# Defect formation energy and gap between filled and empty levels across point defects in crystals that contain oxygen

Here are 12 point defects in crystals that contain oxygen. We calculated their defect formation energy and gap between filled and empty levels with PBEsol, using Quantum ESPRESSO.

```
crystal    crystal structure                                                                defect  defect formation energy (eV)  gap between filled and empty levels (eV)
LiLa4AuO8               Cmmm                     Au-on-La antisite (site 2 of 2), cell of 28 atoms                           8.6                                     1.769
Si2N2O                Cmc2_1                                           N vacancy, cell of 29 atoms                           5.6                                     0.620
Mg3CdO4                   Pm                                          Cd vacancy, cell of 31 atoms                           5.1                                     0.000
BaMnO3                P6_3mc                                          Mn vacancy, cell of 29 atoms                           4.9                                     0.000
AlGaIn2O6              P-6m2                   O vacancy (next to 1 Ga and 3 In), cell of 29 atoms                           4.5                                     0.441
ZrHfO4                P2_1/m                                      H interstitial, cell of 25 atoms                           2.7                                     0.000
SrAl4O7                 C2/c                                     Sr interstitial, cell of 25 atoms                           2.0                                     2.489
ScInCu2O4              P-3m1                                          Cu vacancy, cell of 31 atoms                           1.3                                     0.000
MgO                rock salt                                           O vacancy, cell of 53 atoms                           1.3                                     2.508
Ag2O                P4_2/nnm  O vacancy, +1.5% biaxial strain in the (001) plane, cell of 23 atoms                           0.4                                     0.726
SiPb6O8               P6_3mc                                     Si interstitial, cell of 31 atoms                          -0.1                                     0.432
TiO2                    Pbcn                                     Li interstitial, cell of 25 atoms                          -1.0                                     0.000
```

Sort by the defect formation energy and look at the gap between filled and empty levels. It jumps around. No clear relation. The defect energies are for neutral defects. The reference is the pure elements, which the atoms are exchanged with.